## Comparing crystals of space group P-3m1 that contain antimony by density of states near the Fermi level and Fermi velocity

This page gives calculated density of states near the Fermi level and Fermi velocity for 8 crystals of space group P-3m1 that contain antimony. The calculations were done in Quantum ESPRESSO 7.5 at the PBEsol level.

```
crystal  DOS within 0.2 eV of the Fermi level (states/eV per atom)  mean Fermi velocity (×10⁵ m/s)
PtSb2                                                         0.56                             9.2
VMnSb2                                                        0.88                             2.2
CrPdSb2                                                       0.66                             5.2
HfCrSb2                                                       0.62                             3.5
ZrCrSb2                                                       0.61                             3.6
CrPtSb2                                                       0.60                             5.2
NiCuSb2                                                       0.39                             7.3
CuAuSb2                                                       0.42                             8.1
```

The density of states near the Fermi level ranges from 0.39 states/eV per atom for NiCuSb2 up to 0.88 states/eV per atom for VMnSb2. On the whole, the Fermi velocity and the density of states near the Fermi level move in opposite directions: a higher Fermi velocity tends to come with a lower density of states near the Fermi level. The trend breaks for PtSb2 and NiCuSb2. PtSb2 has a Fermi velocity of 9.2 ×10⁵ m/s and NiCuSb2 one of 7.3 ×10⁵ m/s, yet the density of states near the Fermi level is 0.56 states/eV per atom for PtSb2 and 0.39 states/eV per atom for NiCuSb2, so higher for PtSb2.